For this table I ran Elk with revPBE on 8 crystals of space group Cmmm and took their band gaps from the output. The structures themselves come from an earlier relaxation with PBE. The mean atomic mass I list is simply worked out from the formula of each crystal.

```
crystal   band gap (eV)  mean atomic mass (u)
NbW               0.000                 138.4
In3Ni2Au          0.000                 109.8
In3Ni2Cu          0.000                  87.6
BaNi2AsP          0.000                  72.1
HfSnO4            2.239                  60.2
GeSnO4            0.694                  42.6
SnSiO4            1.853                  35.1
SiGeO4            2.760                  27.5
```

For the 4 crystals that contain oxygen I get a mean band gap of 1.886 eV, against 0.000 eV for all the others. As far as I can see, mean atomic mass tends to drop as band gap rises in this set. HfSnO4 and GeSnO4 don't fit the trend. Although HfSnO4 has the larger band gap (2.239 eV versus 0.694 eV), its mean atomic mass is higher: 60.2 u against 42.6 u.